The table below lists the maximum shift of a host atom, outward shift of the neighbours and defect formation energy of 7 point defects in crystals that contain cadmium, all calculated with PBEsol in the unnamed plane-wave code.

```
crystal        crystal structure                                                defect  max. shift of a host atom (Å)  mean outward shift of neighbours (Å)  defect formation energy (eV)
Zn2CdHg3Se3S3               P31m                    S-on-Se antisite, cell of 36 atoms                          0.096                                 -0.09                          -0.1
NaCdSb                      Pnma                   Cd-on-Na antisite, cell of 24 atoms                          0.196                                 -0.01                           1.5
MgZnCdO3                    P3m1            Mg vacancy (site 1 of 2), cell of 35 atoms                          0.348                                  0.34                           8.1
Zn3Cd4SeS6                   R3m             S vacancy (site 6 of 6), cell of 41 atoms                          0.504                                 -0.38                           2.6
ZnCdTe2                    P-4m2                   Zn-on-Te antisite, cell of 32 atoms                          0.795                                 -0.18                           3.0
Zn2CdTe2S                     Cm  Te vacancy (next to 1 Cd and 3 Zn), cell of 35 atoms                          1.414                                 -0.17                           2.8
Cd3Cu2Sn3O8                   C2            Sn vacancy (site 1 of 2), cell of 31 atoms                          1.725                                  0.31                           1.2
```

Of the crystals in the table, the Sn vacancy in Cd3Cu2Sn3O8 has the largest maximum shift of a host atom, at 1.725 Å, and the S-on-Se antisite in Zn2CdHg3Se3S3 the smallest, at 0.096 Å. Knowing the maximum shift of a host atom of a crystal here tells us little about its defect formation energy, since the two do not appear to be related in any clear way.